Each row holds one of 14 crystals of three elements, together with its mean nearest-neighbour distance and transverse speed of sound. The values come from LDA calculations run in SIESTA.

\begin{tabular}{lrrr}
\hline
crystal & structure & mean nearest-neighbour distance (Å) & transverse speed of sound (km/s) \\
\hline
BSbO4 & I4\_1/amd & 1.576 & 4.40 \\
V4CN3 & Cmmm & 2.012 & 5.53 \\
HfTiB2 & P2\_1/m & 2.114 & 4.52 \\
Ga4SbP3 & Amm2 & 2.380 & 3.14 \\
NbNiSi & half-Heusler & 2.417 & 3.48 \\
ZnSnAs2 & I-42d & 2.475 & 2.41 \\
Mg2PBr & R3m & 2.490 & 2.06 \\
TaFeSb & half-Heusler & 2.534 & 2.91 \\
Mg2AsBr & R3m & 2.555 & 1.75 \\
In2AsP & R3m & 2.560 & 2.41 \\
Zn3CdTe4 & P-43m & 2.625 & 1.85 \\
Mg8Si3Ge & Pm-3m & 2.730 & 4.59 \\
CuAg2Sn & Pmm2 & 2.787 & 1.88 \\
Mg2CdBi2 & P-3m1 & 2.964 & 1.02 \\
\hline
\end{tabular}

The highest transverse speed of sound in the table belongs to V4CN3, at 5.53 km/s, and the lowest to Mg2CdBi2, at 1.02 km/s. Crystals with a higher transverse speed of sound mostly have a smaller mean nearest-neighbour distance, though not every pair follows this.

One exception is Mg8Si3Ge: its transverse speed of sound is higher than that of ZnSnAs2 (4.59 km/s against 2.41 km/s), yet its mean nearest-neighbour distance is larger, at 2.730 Å against 2.475 Å. With transverse speed of sound values of 4.52 km/s and 4.59 km/s, HfTiB2 and Mg8Si3Ge are almost alike in this respect. Their mean nearest-neighbour distance, however, differs clearly, at 2.114 Å and 2.730 Å.